For 8 crystals of space group I-42m, the table gives the band gaps. These are calculated values, obtained with PBEsol+D3(BJ) in GPAW 26.7.0. Before these calculations, all structures had been relaxed with r2SCAN. The column with the mean atomic mass needs no calculation, since it follows from the formula.

```
crystal,band gap (eV),mean atomic mass (u)
Na2SrSiS4,2.92,36.24
Na2SrGeS4,2.47,41.81
Na2SrSnS4,2.29,47.57
Na2SrPbS4,1.62,58.63
ZnCu2GeSe4,0.00,72.62
Cu3AsSe4,0.00,72.68
CdCu2SnTe4,0.00,108.58
Ag2HgSnTe4,0.00,130.68
```

The band gap and the mean atomic mass tend to move in opposite directions, so a larger band gap usually comes with a lower mean atomic mass. Along Na2SrSiS4 2.92 eV, Na2SrGeS4 2.47 eV, Na2SrSnS4 2.29 eV, Na2SrPbS4 1.62 eV, where one element moves down its group and the rest stays the same, the band gap goes down at every step.

Band gaps from PBEsol+D3(BJ) are usually on the small side compared with measured values.